The following table reports calculated density and volume per atom for 15 crystals that contain osmium, obtained with PBE in VASP 6.6.1. The column for the mean atomic mass contains values derived from the chemical formulae, not from the calculations.

| crystal | mean atomic mass (u) | density (g/cm³) | volume per atom (Å³) |
|---|---|---|---|
| Mg2OsS6 (P-62m) | 47.9 | 4.6 | 17.19 |
| OsH2 (Cmmm) | 64.1 | 13.9 | 7.67 |
| Os2C3 (P-3m1) | 83.3 | 13.1 | 10.54 |
| Ni2Os (P6/mmm) | 102.5 | 14.2 | 11.97 |
| AlOs2As2 (I4/mmm) | 111.5 | 10.8 | 17.07 |
| Sr3Os (P4/mmm) | 113.3 | 6.0 | 31.40 |
| CaOs (R-3m) | 115.2 | 10.2 | 18.81 |
| TmOsH (P6_3/mmc) | 120.1 | 14.0 | 14.21 |
| TmOsH (P6/mmm) | 120.1 | 12.2 | 16.36 |
| Os2H (R-3m) | 127.2 | 20.4 | 10.34 |
| LiOs2 (P6/mmm) | 129.1 | 14.9 | 14.35 |
| NaOs2 (C2) | 134.5 | 13.4 | 16.62 |
| Ba3Os (Cu3Au type) | 150.6 | 7.1 | 35.24 |
| GaOs3 (Cu3Au type) | 160.1 | 18.2 | 14.58 |
| AuOs3 (Pmmm) | 191.9 | 21.1 | 15.09 |

The density and the volume per atom are inversely correlated: where the density is higher, the volume per atom is usually smaller. Comparing AuOs3 and OsH2 shows a deviation from this behaviour, since AuOs3 combines a higher density (21.1 g/cm³ against 13.9 g/cm³) with a volume per atom that is larger (15.09 Å³ against 7.67 Å³).

The comparison between AuOs3 and OsH2 is settled by atomic mass. With a mean of 191.9 u against 64.1 u, the atoms of AuOs3 are heavier, so that AuOs3 is the denser crystal even though each atom takes up more room, since density is mean atomic mass over volume per atom. Among the crystals considered, Ba3Os has the largest volume per atom (35.24 Å³), whereas OsH2 has the smallest volume per atom (7.67 Å³).